The table reports distance to the site's neighbours and change in volume per atom for 7 point defects in crystals that contain sulfur. These values were not measured but calculated, with LDA in VASP.

```
crystal     crystal structure                                           defect  mean distance to neighbours (Å)  change in volume (%)
IrSbS                  Pmn2_1                        B-doped, cell of 24 atoms                            2.384                  −1.3
ZnS                       R3m                       Sb-doped, cell of 24 atoms                            2.506                   3.1
SrLi2GeS4               I-42m  25% Cl, +0.8% biaxial strain in the (001) plane                            2.523                   2.4
Sn2SeS3                  R-3m                                           25% Sb                            2.620                   0.1
Al2CdS4                spinel                       Bi-doped, cell of 28 atoms                            2.623                   3.0
In2S3                    R-3c                       Cd-doped, cell of 30 atoms                            2.635                   0.1
Mg2Cd2SeS3               Pmm2                                         12.5% Bi                            2.736                   2.5
```

Within this set, the distance to the site's neighbours cannot be inferred from the change in volume per atom, as no clear trend connects the two. Values of the change in volume per atom range from −1.3 % for B-doped IrSbS to 3.1 % for Sb-doped ZnS.